Data set on crystals that contain zinc: effective hole mass, effective electron mass and band gap

This section reports the effective hole mass, effective electron mass and band gap of 13 crystals that contain zinc. The values were calculated with the unnamed code, using r2SCAN. The geometries were taken from an earlier relaxation with PBEsol.

| crystal | structure | hole mass (mₑ) | electron mass (mₑ) | band gap (eV) |
|---|---|---|---|---|
| Zn4AsPH2O10 | P1 | 2.887 | 0.4 | 3.4 |
| ScZnInO4 | R3m | 1.905 | 0.3 | 2.3 |
| Zn10TeSe3S6 | P1 | 0.390 | 0.2 | 2.3 |
| Zn2SeS | Cm | 0.339 | 0.2 | 2.3 |
| Zn5Te2S3 | C2 | 0.376 | 0.2 | 2.1 |
| Zn3TeO6 | R3 | 1.907 | 0.3 | 1.9 |
| ZnCdTe2 | P3m1 | 0.305 | 0.1 | 1.4 |
| Zn2CdHgS4 | P3m1 | 0.438 | 0.1 | 1.3 |
| Zn2GeO3 | Imm2 | 1.324 | 0.6 | 1.1 |
| ZnCd3HgTe5 | Cm | 0.177 | 0.1 | 0.9 |
| Zn5Te3S2 | R3m | 0.280 | 0.2 | 0.8 |
| Zn2CdHgTe2Se2 | Pc | 0.172 | 0.1 | 0.7 |
| ZnCd2HgSe4 | Cm | 0.457 | 0.1 | 0.3 |

The smallest effective hole mass was calculated for Zn2CdHgTe2Se2, 0.172 mₑ, whereas Zn4AsPH2O10 reaches the largest effective hole mass in the set, 2.887 mₑ. When the crystals are compared in pairs, the one with the larger effective electron mass usually also has the larger effective hole mass. Compare Zn5Te3S2 and Zn2CdHgS4: the effective electron mass is larger for Zn5Te3S2 (0.2 mₑ against 0.1 mₑ), whereas the effective hole mass of Zn5Te3S2 is smaller (0.280 mₑ against 0.438 mₑ). This does not follow the tendency. Similarly, the results for Zn2SeS and ZnCd2HgSe4 do not fit the tendency. With 0.2 mₑ and 0.1 mₑ, respectively, the effective electron mass is larger for Zn2SeS, but the effective hole mass of Zn2SeS, 0.339 mₑ, is smaller than that of ZnCd2HgSe4, 0.457 mₑ.